### Crystals that contain niobium: density, formation energy, mean nearest-neighbour distance and density of states near the Fermi level

The table below gives density, formation energy, mean nearest-neighbour distance and density of states near the Fermi level for 9 crystals that contain niobium, calculated with r2SCAN using VASP 6.6.1.

```json
[
  {"crystal": "TiNbIr6", "structure": "P-6m2", "density (g/cm³)": 18.3, "formation energy (eV/atom)": -0.72, "mean nearest-neighbour distance (Å)": 2.72, "DOS within 0.2 eV of the Fermi level (states/eV per atom)": 0.492},
  {"crystal": "HfNb3N4", "structure": "I4/mmm", "density (g/cm³)": 9.8, "formation energy (eV/atom)": -1.37, "mean nearest-neighbour distance (Å)": 2.21, "DOS within 0.2 eV of the Fermi level (states/eV per atom)": 0.460},
  {"crystal": "NbMo", "structure": "Cmm2", "density (g/cm³)": 9.4, "formation energy (eV/atom)": -0.07, "mean nearest-neighbour distance (Å)": 2.74, "DOS within 0.2 eV of the Fermi level (states/eV per atom)": 0.653},
  {"crystal": "Ta3Nb3Al4", "structure": "Amm2", "density (g/cm³)": 9.1, "formation energy (eV/atom)": -0.29, "mean nearest-neighbour distance (Å)": 2.59, "DOS within 0.2 eV of the Fermi level (states/eV per atom)": 0.326},
  {"crystal": "Nb3Ge", "structure": "Cu3Au type", "density (g/cm³)": 8.5, "formation energy (eV/atom)": -0.24, "mean nearest-neighbour distance (Å)": 2.89, "DOS within 0.2 eV of the Fermi level (states/eV per atom)": 0.846},
  {"crystal": "NbWO4", "structure": "I-4m2", "density (g/cm³)": 8.4, "formation energy (eV/atom)": -2.35, "mean nearest-neighbour distance (Å)": 1.99, "DOS within 0.2 eV of the Fermi level (states/eV per atom)": 0.229},
  {"crystal": "Nb3MoCN3", "structure": "Pmm2", "density (g/cm³)": 8.3, "formation energy (eV/atom)": -0.85, "mean nearest-neighbour distance (Å)": 2.16, "DOS within 0.2 eV of the Fermi level (states/eV per atom)": 0.431},
  {"crystal": "NbMo3SiC3", "structure": "Immm", "density (g/cm³)": 7.7, "formation energy (eV/atom)": 0.29, "mean nearest-neighbour distance (Å)": 2.20, "DOS within 0.2 eV of the Fermi level (states/eV per atom)": 0.653},
  {"crystal": "NbMo2Si5Ge", "structure": "Cm", "density (g/cm³)": 6.5, "formation energy (eV/atom)": -0.38, "mean nearest-neighbour distance (Å)": 2.62, "DOS within 0.2 eV of the Fermi level (states/eV per atom)": 0.295}
]
```

Across the table, a higher formation energy tends to go with a higher density of states near the Fermi level. NbMo2Si5Ge and HfNb3N4 go against this tendency. NbMo2Si5Ge has the higher formation energy of the two (−0.38 eV/atom against −1.37 eV/atom), yet its density of states near the Fermi level (0.295 states/eV per atom) is lower than that of HfNb3N4 (0.460 states/eV per atom). A further exception is Ta3Nb3Al4. Its formation energy is higher than that of TiNbIr6 (−0.29 eV/atom against −0.72 eV/atom), but its density of states near the Fermi level is lower (0.326 states/eV per atom against 0.492 states/eV per atom). Of the crystals listed, Nb3Ge has the highest density of states near the Fermi level (0.846 states/eV per atom) and NbWO4 the lowest (0.229 states/eV per atom).